We consider 13 point defects in crystals that contain sulfur. Their change in volume per atom, maximum gap near the Fermi level and distance to the site's neighbours were calculated with GPAW at the PBE+D3(BJ) level and are listed below.

```
crystal     crystal structure                                                                defect  change in volume (%)  max. gap near the Fermi level (eV)  mean distance to neighbours (Å)
WMo3SeS7                 P3m1                                                              11.1% Re                  -0.4                                0.24                           2.3845
Mo3SeS5                    Cm                                                              6.67% Cl                  -0.1                                0.66                           2.4905
WMoSe2S2                 P3m1  Cl-doped, +1.5% biaxial strain in the (0001) plane, cell of 24 atoms                  -0.2                                0.50                           2.5105
WSeS                       Cm                                                              12.5% As                  -0.5                                0.74                           2.5531
HfS2                CdI2 type    Lu-doped, +3% biaxial strain in the (0001) plane, cell of 27 atoms                  -1.7                                1.02                           2.6531
GaSBr                    Pmmn                                            Te-doped, cell of 24 atoms                  -0.3                                0.42                           2.6721
Sn3Se4S2                 P3m1                                            Hf-doped, cell of 36 atoms                  -0.3                                0.34                           2.6843
Hf2TiS6                  C2/m                                            Bi-doped, cell of 36 atoms                   2.3                                0.52                           2.7374
ZrHfS4                   P2/m                                            Bi-doped, cell of 24 atoms                   1.3                                0.86                           2.7565
MoSeS                      Pm                                             I-doped, cell of 24 atoms                   1.8                                0.49                           2.7684
ZrSnSe2S2                P3m1                                            Br-doped, cell of 24 atoms                   2.2                                0.41                           2.8752
BiSb3Te4S2                 Cm                                            Pb-doped, cell of 30 atoms                   0.6                                0.31                           2.9445
Sn2SeS3                  P3m1                                             I-doped, cell of 24 atoms                   2.8                                0.72                           3.0253
```

In this table, the distance to the site's neighbours and the maximum gap near the Fermi level show no clear relation. Of the crystals in the table, 3 contain hafnium. Their mean maximum gap near the Fermi level is 0.80 eV, and that of the others 0.48 eV.